### Surface energy and mean nearest-neighbour distance for films with (11-20) faces

The table lists surface energy and mean nearest-neighbour distance for 8 films with (11-20) faces. I calculated all values with MACE-MPA-0 in MACE 0.3.16.

| crystal | crystal structure | film | surface energy (J/m²) | mean nearest-neighbour distance (Å) |
|---|---|---|---|---|
| ScCuS2(11-20) | P3m1 | 5.6 Å | 0.65 | 2.324 |
| BaNa2S2(11-20) | P-3m1 | 11.4 Å | 0.51 | 2.861 |
| La2AlFeO6(11-20) | R-3 | 5.5 Å | 0.86 | 1.976 |
| LaLuO3(11-20) | P3m1 | 3.7 Å | 1.00 | 2.154 |
| GaInSbP(11-20) | R3m | 8.5 Å | 0.46 | 2.475 |
| CrC(11-20) | WC type | 5.3 Å | 2.97 | 1.951 |
| KNdO2(11-20) | R-3m | 5.4 Å | 1.02 | 2.449 |
| InSb2P3(11-20) | P-6m2 | 4.7 Å | 0.15 | 2.599 |

The mean nearest-neighbour distance and the surface energy tend to move in opposite directions here. One exception: KNdO2(11-20) has a larger mean nearest-neighbour distance than La2AlFeO6(11-20), 2.449 Å against 1.976 Å, but its surface energy is higher, 1.02 J/m² against 0.86 J/m². The mean nearest-neighbour distance hardly differs between La2AlFeO6(11-20) (1.976 Å) and CrC(11-20) (1.951 Å). The surface energy does: 0.86 J/m² against 2.97 J/m².